11 crystals that contain potassium, formation energy and band gap. All values calculated with PBEsol in Quantum ESPRESSO.

| crystal | structure | formation energy (eV/atom) | band gap (eV) |
|---|---|---|---|
| K2SnPbO3 | C2 | -1.3657 | 1.163 |
| K3La2YTe6 | C2/m | -1.4246 | 1.362 |
| KW3 | Fm-3m | 1.7451 | 0.000 |
| K2NbVO6 | Fm-3m | -2.4081 | 0.571 |
| KSrGeO3F | P-6m2 | -2.2152 | 2.758 |
| CsKPtF6 | F-43m | -2.1646 | 2.721 |
| KNaTaNbO6 | F-43m | -2.6526 | 1.857 |
| CsKSe3 | Cm | -0.8020 | 0.631 |
| KLaZr2O6 | Amm2 | -3.2858 | 3.212 |
| K2Mg5Sn3 | I4/mmm | -0.2420 | 0.000 |
| KLaC2O6 | Cm | -2.2102 | 4.113 |

Crystals with a larger band gap mostly have a lower formation energy. One exception: K3La2YTe6, with band gap 1.362 eV, has a formation energy of -1.4246 eV/atom, while K2NbVO6, with band gap 0.571 eV, has -2.4081 eV/atom. So K3La2YTe6 has the larger band gap but its formation energy is higher.

Compared with KNaTaNbO6, KLaC2O6 too has the larger band gap (4.113 eV against 1.857 eV) but a formation energy that is higher (-2.2102 eV/atom against -2.6526 eV/atom). Crystals that contain lanthanum (3 of them) average 2.896 eV in band gap. The remaining crystals average 1.213 eV.